This exercise uses calculated data for 13 crystals of the Cu3Au type. The table gives lattice parameter a and minimum optical phonon frequency, obtained with r2SCAN in VASP 6.6.1.

| crystal | a (Å) | min. optical phonon at Γ (cm⁻¹) |
|---|---|---|
| Fe3Si | 3.5953 | 228.3 |
| Ni3Si | 3.4660 | 211.6 |
| GaFe3 | 3.6405 | 201.6 |
| Fe3Ge | 3.6656 | 192.4 |
| Cu3Pd | 3.6783 | 149.9 |
| PaIr3 | 4.0685 | 127.8 |
| AgPt3 | 3.9721 | 120.7 |
| MnPt3 | 3.9112 | 118.9 |
| CdPt3 | 4.0107 | 111.4 |
| LuIn3 | 4.5640 | 85.2 |
| YGa3 | 4.2473 | 76.8 |
| AlIn3 | 4.5852 | 43.7 |
| CaPb3 | 4.9169 | 10.9 |

Look at the column for the minimum optical phonon frequency. Its largest entry, 228.3 cm⁻¹, is that of Fe3Si. Its smallest entry, 10.9 cm⁻¹, is that of CaPb3. Next we compare the minimum optical phonon frequency with the lattice parameter a. Crystals with a higher minimum optical phonon frequency mostly have a smaller lattice parameter a. PaIr3 and MnPt3 run against this tendency. Although PaIr3 has the higher minimum optical phonon frequency (127.8 cm⁻¹, compared with 118.9 cm⁻¹ for MnPt3), its lattice parameter a of 4.0685 Å is larger than the 3.9112 Å of MnPt3. The mean minimum optical phonon frequency depends on the group. It is 207.4 cm⁻¹ for the 3 crystals that contain iron. It is 105.7 cm⁻¹ for those that do not.